For 6 point defects in crystals that contain rhodium, the density of states near the Fermi level and substitution energy were calculated with PBE in Quantum ESPRESSO. The values are given below.

\begin{tabular}{lrrrr}
\hline
crystal & crystal structure & defect & DOS within 0.4 eV of the Fermi level (states/eV per atom) & substitution energy (eV) \\
\hline
Al4CuRh & I422 & Cd-doped, cell of 24 atoms & 0.4 & 0.8 \\
Rh3IrO8 & C2/m & Al-doped, cell of 24 atoms & 0.5 & -5.0 \\
PtRhO4 & Cmmm & Bi-doped, cell of 24 atoms & 0.6 & -0.7 \\
RhO2 & P4\_2/mnm & In-doped, cell of 24 atoms & 0.6 & -0.4 \\
AlRh & CsCl type & Mn-doped, cell of 32 atoms & 0.3 & 1.3 \\
Al2CoRh & P4/mmm & Mn-doped, cell of 32 atoms & 0.4 & 1.5 \\
\hline
\end{tabular}

Averaged over the 3 crystals that contain oxygen, the density of states near the Fermi level is 0.6 states/eV per atom. Over the remaining crystals it is 0.4 states/eV per atom. As a rule, the density of states near the Fermi level falls as the substitution energy rises in this table. An exception is In-doped RhO2: its substitution energy is higher than that of Al-doped Rh3IrO8 (-0.4 eV against -5.0 eV), yet its density of states near the Fermi level is higher (0.6 states/eV per atom against 0.5 states/eV per atom). Defect energies are given for neutral defects, with atoms exchanged with the pure elements.